Calculations with PBEsol in GPAW 26.7.0 were carried out for 16 crystals of three elements, and the resulting elastic constant C44, shear modulus, effective hole mass and elastic constant C12 are collected below.

```
crystal                C44 (GPa)  shear modulus (GPa)  hole mass (mₑ)  C12 (GPa)
Cu3AgO2 (R-3m)               6.4                   11            0.49       68.4
KAlSi (half-Heusler)         7.3                   16            0.08       10.6
LuNbO4 (I4_1/amd)           19.2                   38            1.45       81.7
Mg3ZnSe4 (P-43m)            24.6                   17            0.42       45.0
Al4SbAs3 (P3m1)             27.8                   35            0.26       45.4
SrMgS2 (P4/mmm)             30.4                   39            0.43       47.9
BaLiAs (P6_3/mmc)           31.2                   29            0.18       16.8
ScTaO4 (I-4m2)              33.2                   56            1.74      100.5
Zn3CdSe4 (P-43m)            33.6                   24            0.20       52.0
AlInAs2 (P-4m2)             42.3                   32            0.11       29.4
Al2SbP (P-4m2)              44.8                   36            0.24       29.2
Li6BiAs (P4/mmm)            48.8                   28            0.27      -11.5
Ca3SbN (Pm-3m)              52.2                   53            0.15       26.1
ZrCoP (half-Heusler)        84.0                   91            1.21      115.4
NbRhGe (half-Heusler)       92.2                   75            0.41      156.0
NbCoSi (half-Heusler)      114.7                  115            0.55      131.9
```

The effective hole mass and the elastic constant C12 tend to rise together, with a larger effective hole mass usually accompanied by a higher elastic constant C12. The tendency does not hold for Li6BiAs compared with AlInAs2. With effective hole mass values of 0.27 mₑ and 0.11 mₑ, their elastic constants C12 are -11.5 GPa and 29.4 GPa, so the elastic constant C12 of Li6BiAs is lower.